# Table of films that contain oxygen with band gap and electron affinity

Below are 8 films that contain oxygen. The columns give their band gap and electron affinity. These values come from AM05 calculations in SIESTA 5.4.2.

| crystal | crystal structure | film | band gap (eV) | electron affinity (eV) |
|---|---|---|---|---|
| RbReO4(001) | I4_1/a | 6.5 Å | 4.29 | 2.95 |
| GeO2(0001) | P3_221 | 9.5 Å | 3.32 | 4.80 |
| NaHO(010) | P2_1/m | 10.1 Å | 3.06 | 0.83 |
| Ga2O3(100) | – | 12 Å, Ga at the surface | 2.01 | 5.06 |
| NbCuO3(100) | C2/m | 7.6 Å | 1.52 | 4.26 |
| In2O3(10-11) | R-3c | 9.2 Å | 0.82 | 5.48 |
| Ta2O5(010) | Cmmm | 13.1 Å | 0.80 | 4.51 |
| Cu2O(111) | Pn-3m | 7.3 Å | 0.67 | 4.23 |

There is no clear trend of the electron affinity with the band gap in this table. Of all crystals here, RbReO4(001) has the largest band gap. Its value is 4.29 eV. The smallest band gap is that of Cu2O(111), at 0.67 eV.